PBE calculations in Quantum ESPRESSO gave the formation energy and band gap listed here for 14 crystals of 5 elements. The mean atomic mass was not calculated but followed from the formula.

| crystal | mean atomic mass (u) | formation energy (eV/atom) | band gap (eV) |
|---|---|---|---|
| Ti3Co2NiSi2Ge (Pm) | 50 | -0.72 | 0.000 |
| SrTiSnPbO6 (R3m) | 56 | -2.23 | 2.849 |
| K2Li2HfTiN4 (I-42m) | 37 | -0.89 | 2.003 |
| ZrHfTiGeO8 (P2) | 43 | -2.82 | 3.107 |
| KNaTaNbO6 (Pmmm) | 43 | -2.58 | 1.864 |
| ZnCd4Te2Se2S (Cm) | 96 | -0.54 | 0.363 |
| SrLiLaTi3O9 (P3m1) | 35 | -3.05 | 2.241 |
| BaCaLuAsO6 (P4/nmm) | 52 | -2.55 | 3.104 |
| Ga3InBiSb2P (Cm) | 101 | -0.10 | 0.000 |
| Na2LiC3N3O3 (Cm) | 15 | -1.00 | 4.540 |
| Zn3Pb3TeSe3S2 (P31m) | 104 | -0.48 | 0.923 |
| AlIn4AuAs5P (Cm) | 91 | -0.16 | 0.000 |
| GaIn5SbAs4P (Pm) | 91 | -0.20 | 0.000 |
| Zn4CdTe2Se2S (Cm) | 82 | -0.59 | 0.769 |

At the top of the range in formation energy stood Ga3InBiSb2P with -0.10 eV/atom, and at the bottom SrLiLaTi3O9 with -3.05 eV/atom. On the whole, a higher formation energy went with a smaller band gap in this table.

The comparison of Na2LiC3N3O3 with SrLiLaTi3O9 ran the other way. With -1.00 eV/atom against -3.05 eV/atom, Na2LiC3N3O3 had the higher formation energy, yet its band gap of 4.540 eV was larger than the 2.241 eV of SrLiLaTi3O9. The 6 crystals that contain oxygen had a mean formation energy of -2.37 eV/atom, the others one of -0.46 eV/atom. PBE band gaps tend to be smaller than the measured ones.